## Outward shift of the neighbours and maximum shift of a host atom across a set of germanium vacancies

For 11 germanium vacancies we list here the outward shift of the neighbours and maximum shift of a host atom, which were obtained from calculations with GFN1-xTB, carried out in tblite 0.8.0.

```
crystal	crystal structure	defect	mean outward shift of neighbours (Å)	max. shift of a host atom (Å)
Ge	P6_3/mmc	Ge vacancy (site 2 of 2), −3% biaxial strain in the (0001) plane, cell of 31 atoms	-0.233	0.259
SiGe3	P3m1	Ge vacancy (next to 3 Ge and 1 Si), cell of 35 atoms	-0.105	0.134
Ge7Sn	P3m1	Ge vacancy (site 4 of 7), cell of 31 atoms	-0.084	0.090
Si3Ge	R-3m	Ge vacancy, cell of 31 atoms	-0.288	0.323
Si4Ge11C	Pm	Ge vacancy (site 7 of 11), cell of 31 atoms	-0.024	0.113
SiGe5	R3	Ge vacancy (site 6 of 6), cell of 23 atoms	-0.082	0.125
SiGe6	R-3m	Ge vacancy (site 2 of 6), cell of 55 atoms	-0.155	0.172
SiGe	P-6m2	Ge vacancy (next to 4 Ge), cell of 31 atoms	-0.113	0.140
SiGe11	Cm	Ge vacancy (site 7 of 11), cell of 23 atoms	-0.075	0.124
SiGe7	P-43m	Ge vacancy (next to 4 Ge), cell of 63 atoms	-0.209	0.209
Ge9Sn	R3m	Ge vacancy (site 7 of 9), cell of 29 atoms	-0.104	0.145
```

The maximum shift of a host atom broadly moves against the outward shift of the neighbours, so that crystals whose outward shift of the neighbours is larger tend to have a maximum shift of a host atom that is smaller. A departure from this tendency is seen for the Ge vacancy in SiGe11 and the Ge vacancy in Ge7Sn. Of the two, the Ge vacancy in SiGe11 has the larger outward shift of the neighbours, -0.075 Å compared with -0.084 Å, whereas its maximum shift of a host atom, 0.124 Å, is larger than the 0.090 Å of the Ge vacancy in Ge7Sn. The largest outward shift of the neighbours in the table belongs to the Ge vacancy in Si4Ge11C and the smallest to the Ge vacancy in Si3Ge, the two values being -0.024 Å and -0.288 Å.